## Volume per atom, formation energy and density for a set of crystals of three elements

Below are the volume per atom, formation energy and density of 17 crystals of three elements. They come from PBEsol calculations in GPAW 26.7.0.

\begin{tabular}{lrrr}
\hline
crystal & volume per atom (Å³) & formation energy (eV/atom) & density (g/cm³) \\
\hline
Al2CoCu (I4/mmm) & 12.103 & -0.4016 & 6.05 \\
BaPbO3 (cubic perovskite) & 15.677 & -1.7604 & 8.32 \\
MnInH3 (R3m) & 7.999 & 0.1968 & 7.17 \\
ZrHfO4 (P4/mmm) & 10.734 & -3.5053 & 8.60 \\
GeSb2Se4 (I-4m2) & 25.293 & -0.1762 & 5.93 \\
FePd2Ir (Heusler) & 14.131 & 0.3044 & 13.54 \\
Ti3WC4 (I4/mmm) & 9.928 & -0.7604 & 7.85 \\
Zn3Te2S (I-4m2) & 24.726 & -0.4950 & 5.41 \\
Zn3CdS4 (P3m1) & 20.489 & -0.7591 & 4.43 \\
ZnHg5Te6 (P31m) & 33.296 & -0.1992 & 7.62 \\
Al5Cu3Ir (Imm2) & 14.501 & -0.2102 & 6.59 \\
Nb4As3P (C2) & 16.727 & -0.8375 & 7.79 \\
Ga7InSe8 (P-42m) & 22.661 & -0.4045 & 5.65 \\
LuPd2Sn (Heusler) & 18.136 & -0.8953 & 11.59 \\
Ca3SbN (Pm-3m) & 22.278 & -1.1608 & 3.82 \\
InTlN2 (Cm) & 16.300 & 0.3982 & 8.84 \\
Ge2Se3S (C2) & 25.896 & -0.2559 & 4.43 \\
\hline
\end{tabular}

For formation energy, InTlN2 stands at the top with 0.3982 eV/atom. ZrHfO4 stands at the bottom with -3.5053 eV/atom. We find no clear link between formation energy and volume per atom in these crystals.